For 13 point defects in crystals that contain aluminium the table gives substitution energy, change in volume per atom and distance to the site's neighbours. The numbers were calculated with PBEsol, run in VASP 6.6.1.

| crystal | crystal structure | defect | substitution energy (eV) | change in volume (%) | mean distance to neighbours (Å) |
|---|---|---|---|---|---|
| TaAl3 | Cmmm | Nb-doped, cell of 36 atoms | -0.257 | 0.0 | 2.8405 |
| Al2GaInSb4 | Amm2 | Cd-doped, cell of 32 atoms | 0.464 | 0.7 | 2.7904 |
| BaSrAl8 | C2/m | In-doped, cell of 30 atoms | -0.059 | 1.2 | 2.7734 |
| AlInAs2 | P-4m2 | Pb-doped, cell of 32 atoms | 1.348 | 1.4 | 2.7628 |
| GaAlAs2 | R3m | Cd-doped, cell of 28 atoms | 1.226 | 1.3 | 2.5917 |
| AlFeCo2 | Heusler | Cr-doped, cell of 32 atoms | 0.564 | 0.1 | 2.4444 |
| AlGaAsN | P3m1 | Si-doped, cell of 32 atoms | 0.480 | -0.2 | 2.2951 |
| Sc2AlInN4 | Pmm2 | Sn-doped, cell of 32 atoms | 3.437 | 1.9 | 2.2392 |
| Al2CdSnO6 | P-3m1 | In-doped, cell of 40 atoms | -2.615 | -2.6 | 2.1648 |
| MgAlInO4 | R3m | Hg-doped, cell of 28 atoms | 8.223 | 4.5 | 2.1559 |
| AlGa3In4N8 | P3m1 | Sn-doped, cell of 48 atoms | 0.253 | 0.3 | 2.0736 |
| AlGaIn2O6 | Cm | Zn-doped, cell of 30 atoms | 1.552 | 1.1 | 1.9067 |
| AlBN2 | P3m1 | Si-doped, −1% biaxial strain in the (0001) plane, cell of 36 atoms | 1.446 | 1.2 | 1.8255 |

- Sort by change in volume per atom and the substitution energy mostly climbs along, though a few crystals step out of line.
- Take In-doped BaSrAl8 and Cr-doped AlFeCo2: the change in volume per atom is larger for In-doped BaSrAl8 (1.2 % against 0.1 %), but the substitution energy is lower (-0.059 eV against 0.564 eV).
- A further case that does not fit is Cd-doped GaAlAs2 against Zn-doped AlGaIn2O6. Here Cd-doped GaAlAs2 has the larger change in volume per atom, 1.3 % to 1.1 %, but its substitution energy is lower, 1.226 eV to 1.552 eV.
- For the 6 crystals that contain indium, the mean substitution energy comes to 2.546 eV. The others average 0.112 eV.